**Calculation of volume per atom, density and formation energy for crystals that contain nickel**

The table lists the volume per atom, density and formation energy of 11 crystals that contain nickel, as calculated with mBEEF in VASP.

| crystal | volume per atom (Å³) | density (g/cm³) | formation energy (eV/atom) |
|---|---|---|---|
| HfTi2NiSi4 (Pm) | 14.9 | 6.216 | -0.4631 |
| Al4Ni3Rh (P4/mmm) | 12.0 | 6.693 | -0.8889 |
| Ba2NiPtO6 (P3m1) | 14.6 | 7.085 | -1.8853 |
| TiNi4Ge3 (Im-3m) | 12.3 | 8.426 | -0.3152 |
| CoNi (CsCl type) | 11.1 | 8.817 | 0.0331 |
| InNi4Ge3 (Im-3m) | 13.1 | 9.025 | -0.0727 |
| VNi4Mo (Pmmm) | 11.5 | 9.212 | -0.1516 |
| VNi4Mo (Pmmn) | 11.4 | 9.235 | -0.1607 |
| Ta2Al3Ni (R-3m) | 14.3 | 9.676 | -0.4867 |
| Ta2Al3Ni (P6_3/mmc) | 14.3 | 9.700 | -0.5044 |
| Ni2Mo (Immm) | 11.9 | 9.957 | -0.0526 |

Where the volume per atom is larger, the formation energy is mostly lower. Against the trend, a larger volume per atom is found for HfTi2NiSi4 than for Al4Ni3Rh (14.9 Å³ and 12.0 Å³), whereas the formation energy of HfTi2NiSi4 is higher: -0.4631 eV/atom, compared with -0.8889 eV/atom. InNi4Ge3 and VNi4Mo (Pmmn) also depart from the tendency. Although a larger volume per atom is obtained for InNi4Ge3 (13.1 Å³, compared with 11.4 Å³ for VNi4Mo (Pmmn)), its formation energy of -0.0727 eV/atom is higher than the -0.1607 eV/atom found for VNi4Mo (Pmmn). The volume per atom is nearly the same for Al4Ni3Rh (12.0 Å³) and Ni2Mo (11.9 Å³), but the formation energy differs clearly: -0.8889 eV/atom against -0.0526 eV/atom. The mean volume per atom is 11.6 Å³ for the 3 crystals that contain molybdenum and 13.3 Å³ for all others. The smallest volume per atom was calculated for CoNi and the largest for HfTi2NiSi4, with values of 11.1 Å³ and 14.9 Å³ respectively.